The table gives volume per atom and density of 11 crystals that contain tellurium. These are calculated values, obtained with PBEsol in GPAW. Mean atomic mass is included for reference. It is derived from the formula alone.

<table>
<tr><th>crystal</th><th>volume per atom (Å³)</th><th>density (g/cm³)</th><th>mean atomic mass (u)</th></tr>
<tr><td>GaCuTeS (Amm2)</td><td>22.63</td><td>5.4</td><td>73.2</td></tr>
<tr><td>Ge4Te3S (Pm-3m)</td><td>24.11</td><td>6.1</td><td>88.2</td></tr>
<tr><td>CdNiTe2 (Cm)</td><td>27.06</td><td>6.5</td><td>106.6</td></tr>
<tr><td>Ge2SnTe3 (P-3m1)</td><td>27.27</td><td>6.6</td><td>107.8</td></tr>
<tr><td>Tl2NiPbTe4 (I-42m)</td><td>28.13</td><td>8.7</td><td>148.1</td></tr>
<tr><td>SnPbTeSe (P4/mmm)</td><td>29.90</td><td>7.4</td><td>133.1</td></tr>
<tr><td>Cd3TeSe2 (P6_3mc)</td><td>29.91</td><td>5.8</td><td>103.8</td></tr>
<tr><td>Sn4PbTe4Se (I4/mmm)</td><td>30.46</td><td>6.9</td><td>127.1</td></tr>
<tr><td>MgHg2Te2S (P3m1)</td><td>30.75</td><td>6.4</td><td>118.8</td></tr>
<tr><td>Mg3ZnCd4Te8 (I-4m2)</td><td>32.84</td><td>5.1</td><td>100.5</td></tr>
<tr><td>HgPb2Te2S (P3m1)</td><td>37.86</td><td>6.6</td><td>150.4</td></tr>
</table>

Crystals with a higher density mostly have a higher mean atomic mass as well. The trend fails for SnPbTeSe and HgPb2Te2S. Of the two, SnPbTeSe has the higher density, at 7.4 g/cm³ against 6.6 g/cm³. Yet its mean atomic mass of 133.1 u is lower than the 150.4 u of HgPb2Te2S. Why is HgPb2Te2S less dense than SnPbTeSe despite heavier atoms? The volume per atom is larger: 37.86 Å³ for HgPb2Te2S, 29.90 Å³ for SnPbTeSe. Since density is mass per atom over volume per atom, the extra volume outweighs the extra mass.